The table below lists the formation energy and product of resistivity and mean free path of 9 crystals that contain palladium, all calculated with r2SCAN in the unnamed code.

| crystal | formation energy (eV/atom) | resistivity × mean free path (×10⁻¹⁶ Ω m²) |
|---|---|---|
| LuPd2Sn (Heusler) | -0.90 | 13.83 |
| ScPd2Sn (Heusler) | -0.90 | 14.02 |
| TaPd2 (Immm) | -0.46 | 9.78 |
| NbPd2 (Immm) | -0.44 | 8.50 |
| Au2Pd (I4/mmm) | -0.09 | 11.56 |
| Pd2Mo (Immm) | -0.09 | 8.67 |
| AgPd (R-3m) | -0.08 | 9.50 |
| AuPd (R-3m) | -0.07 | 9.58 |
| PdPt (R-3m) | -0.05 | 4.52 |

The product of resistivity and mean free path ranges from 4.52 ×10⁻¹⁶ Ω m² for PdPt up to 14.02 ×10⁻¹⁶ Ω m² for ScPd2Sn. The formation energy and the product of resistivity and mean free path tend to move in opposite directions: a higher formation energy mostly goes with a smaller product of resistivity and mean free path. The trend does not hold for AuPd and NbPd2. Although the formation energy of AuPd is higher (-0.07 eV/atom against -0.44 eV/atom), its product of resistivity and mean free path of 9.58 ×10⁻¹⁶ Ω m² is larger than the 8.50 ×10⁻¹⁶ Ω m² of NbPd2.